# Calculated values of density, elastic constant C11 and formation energy across crystals of space group R-3m that contain oxygen

What follows is a table of density, elastic constant C11 and formation energy for 9 crystals of space group R-3m that contain oxygen, computed with MACE 0.3.16 at the MACE-MPA-0 level. The column with the mean atomic mass is taken from the formula of each crystal rather than from the calculations.

```
crystal	density (g/cm³)	mean atomic mass (u)	C11 (GPa)	formation energy (eV/atom)
Ca2MgP2O8	3.31	22.65	173.99	-2.86
KAsO2	4.12	36.50	166.91	-1.17
KSbO2	4.62	48.21	138.36	-1.35
CaZnO2	4.74	34.36	208.31	-2.23
Sc2AsO	4.74	45.21	89.92	-2.03
Mg2AlIn3O8	5.28	39.15	230.59	-2.25
Mg4HgO5	5.90	37.78	261.85	-2.28
In3AgO2	6.07	80.72	37.29	-0.46
KBiO2	6.38	70.02	128.03	-1.47
```

- In general, the formation energy runs against the elastic constant C11: where the elastic constant C11 is higher, the formation energy is usually lower.
- Set against Sc2AsO, KAsO2 breaks the pattern: with 166.91 GPa its elastic constant C11 is higher than the 89.92 GPa of Sc2AsO, but with -1.17 eV/atom its formation energy is higher than the -2.03 eV/atom of Sc2AsO.
- The crystals Mg2AlIn3O8 and Ca2MgP2O8 likewise depart from the tendency. Although Mg2AlIn3O8 has the higher elastic constant C11 of the two, 230.59 GPa against 173.99 GPa for Ca2MgP2O8, it shows the higher formation energy, -2.25 eV/atom against -2.86 eV/atom.
- The elastic constant C11 decreases throughout the series KAsO2 166.91 GPa, KSbO2 138.36 GPa, KBiO2 128.03 GPa, in which only one element changes, going down its group.
- Taken together, the 3 crystals in the table that contain magnesium reach a mean elastic constant C11 of 222.14 GPa, while the others average 128.14 GPa.
- The elastic constant C11 is highest for Mg4HgO5, with 261.85 GPa, and lowest for In3AgO2, with 37.29 GPa.